**Films that contain strontium and their calculated surface energy and mean nearest-neighbour distance**

For 12 films that contain strontium, we calculated the surface energy and mean nearest-neighbour distance with PBE, using VASP. The results are collected in the table below.

```
crystal,crystal structure,film,surface energy (J/m²),mean nearest-neighbour distance (Å)
SrAuBi(11-20),P6_3/mmc,7.3 Å,0.552,2.9639
SrPtAs(11-20),P6_3/mmc,8.6 Å,0.852,2.6697
SrAlCdSi2(11-20),P3m1,6.5 Å,0.661,2.6140
SrAlGe(11-20),P-6m2,6.5 Å,0.790,2.7608
Sr2ZrTiO6(100),I4/m,8.5 Å,0.975,2.0624
SrCdSi3(100),I4mm,4.6 Å,0.489,2.6635
SrAuSi3(100),I4mm,6.7 Å,0.728,2.6545
Sr2Ag2PbAs(11-20),P-6m2,4.7 Å,0.593,2.8870
SrZnAlSi2(11-20),P3m1,8.3 Å,0.776,2.6083
Na5SrCaP3(100),I-4m2,9.9 Å,0.384,2.9124
Sr2CuO3(010),Immm,6.0 Å,1.018,2.1368
Sr2Si(010),Pnma,5.2 Å,0.404,3.0758
```

The surface energy ranges from 0.384 J/m² for Na5SrCaP3(100) to 1.018 J/m² for Sr2CuO3(010). In general, the mean nearest-neighbour distance is smaller where the surface energy is higher, with some exceptions. An example that departs from the trend is SrPtAs(11-20). Its surface energy of 0.852 J/m² lies above the 0.661 J/m² of SrAlCdSi2(11-20), yet its mean nearest-neighbour distance is larger: 2.6697 Å against 2.6140 Å.